The table below lists the band gaps of 12 crystals that contain lithium, which I calculated with SCAN in VASP. The structures used here are those obtained from an earlier relaxation with PBE. I derived the mean atomic mass from the chemical formula, not from the calculations.

| crystal | structure | band gap (eV) | mean atomic mass (u) |
|---|---|---|---|
| LiBiI4 | Imma | 1.85 | 121 |
| LiHgSnSb2 | P-4m2 | 0.00 | 114 |
| CsLiBr2 | P4/nmm | 4.76 | 75 |
| Li4InAgSn2 | R-3m | 0.00 | 61 |
| LiAgS | half-Heusler | 0.87 | 49 |
| LiPdSi2 | Cmcm | 0.00 | 42 |
| Li5In3O4 | C2/m | 0.00 | 37 |
| LiAlSn2O6 | Pmm2 | 0.25 | 37 |
| Li6BiP | P-6m2 | 0.45 | 35 |
| Li2NbSbO6 | R-3 | 3.02 | 32 |
| LiNiSi2 | Cmcm | 0.00 | 30 |
| Li2Al2SeS3 | Pm | 2.10 | 30 |

The mean atomic mass and the band gap do not appear to be related in any clear way here. I find a mean band gap of 0.08 eV for the 3 crystals that contain tin, and 1.45 eV for the rest. Whether all of these crystals can be prepared is not something these calculations show. Several exist only as hypothetical structures.